The table below lists the maximum shift of a host atom and outward shift of the neighbours of 8 point defects in crystals that contain magnesium, all calculated with LDA in the unnamed plane-wave code.

```json
[
  {"crystal": "Mg4P2Se", "crystal structure": "P4/mmm", "defect": "P-on-Se antisite, cell of 28 atoms", "max. shift of a host atom (Å)": 0.1, "mean outward shift of neighbours (Å)": -0.081},
  {"crystal": "Mg6CuSb", "crystal structure": "Amm2", "defect": "Cu-on-Sb antisite, cell of 32 atoms", "max. shift of a host atom (Å)": 0.3, "mean outward shift of neighbours (Å)": -0.186},
  {"crystal": "SrMg2", "crystal structure": "P6_3/mmc", "defect": "Sr vacancy, cell of 35 atoms", "max. shift of a host atom (Å)": 0.2, "mean outward shift of neighbours (Å)": -0.008},
  {"crystal": "MgSnN2", "crystal structure": "R3m", "defect": "Sn vacancy, cell of 63 atoms", "max. shift of a host atom (Å)": 0.4, "mean outward shift of neighbours (Å)": 0.255},
  {"crystal": "MgAl2O4", "crystal structure": "spinel", "defect": "Mg vacancy, cell of 27 atoms", "max. shift of a host atom (Å)": 0.1, "mean outward shift of neighbours (Å)": 0.091},
  {"crystal": "MgZn2As2P4", "crystal structure": "P-42m", "defect": "Mg vacancy, cell of 35 atoms", "max. shift of a host atom (Å)": 0.8, "mean outward shift of neighbours (Å)": -0.091},
  {"crystal": "MgSc4Al2Cd", "crystal structure": "R-3m", "defect": "Sc-on-Cd antisite, cell of 32 atoms", "max. shift of a host atom (Å)": 0.1, "mean outward shift of neighbours (Å)": 0.039},
  {"crystal": "Mg2ZnCdO4", "crystal structure": "P3m1", "defect": "Cd vacancy, cell of 31 atoms", "max. shift of a host atom (Å)": 0.2, "mean outward shift of neighbours (Å)": 0.060}
]
```

We see no clear connection between the outward shift of the neighbours and the maximum shift of a host atom among these crystals. Of all the crystals listed, the Sn vacancy in MgSnN2 has the largest outward shift of the neighbours (0.255 Å) and the Cu-on-Sb antisite in Mg6CuSb the smallest (-0.186 Å).